The following values of the maximum atomic spin moments refer to 14 crystals that contain cobalt and were obtained from LDA calculations performed with VASP. The crystal structures had been relaxed with PBEsol before these calculations were performed. The mean atomic mass is included for reference. It is derived from the composition, not calculated.

| crystal | structure | max. spin moment of an atom (μB) | mean atomic mass (u) |
|---|---|---|---|
| V2CoO6 | C2/m | 2.36 | 28.5 |
| MgCoO2 | R-3m | 2.53 | 28.8 |
| Ca6Ti2ZnCoO12 | R32 | 2.42 | 29.7 |
| ZnCoO2 | P3m1 | 2.40 | 39.1 |
| MnFe6Co | Amm2 | 2.21 | 56.1 |
| CoNi3 | R-3m | 1.57 | 58.8 |
| Co5Cu | P-62m | 1.54 | 59.7 |
| Co5PtSi3 | Amm2 | 0.83 | 63.8 |
| CoSe2 | Pa-3 | 0.00 | 72.3 |
| Co3Cu3Sn2 | R-3m | 1.37 | 75.6 |
| Co2NiCu8Ag4Rh | P4mm | 1.34 | 76.2 |
| TaCo3Cu2 | Cm | 1.00 | 80.8 |
| Ta4Co7Ge6 | Im-3m | 0.43 | 92.5 |
| CoNiPt4 | P4/nmm | 1.88 | 149.7 |

Taken as a whole, the data suggest that a larger maximum atomic spin moment is usually accompanied by a lower mean atomic mass. An exception is CoNiPt4 compared with Co5PtSi3: its maximum atomic spin moment is larger, 1.88 μB against 0.83 μB, yet its mean atomic mass, 149.7 u, is higher than the 63.8 u of Co5PtSi3. Another case of this kind concerns TaCo3Cu2 and CoSe2. The maximum atomic spin moment of TaCo3Cu2 is larger, at 1.00 μB as opposed to 0.00 μB, while its mean atomic mass is higher, with 80.8 u for TaCo3Cu2 and 72.3 u for CoSe2.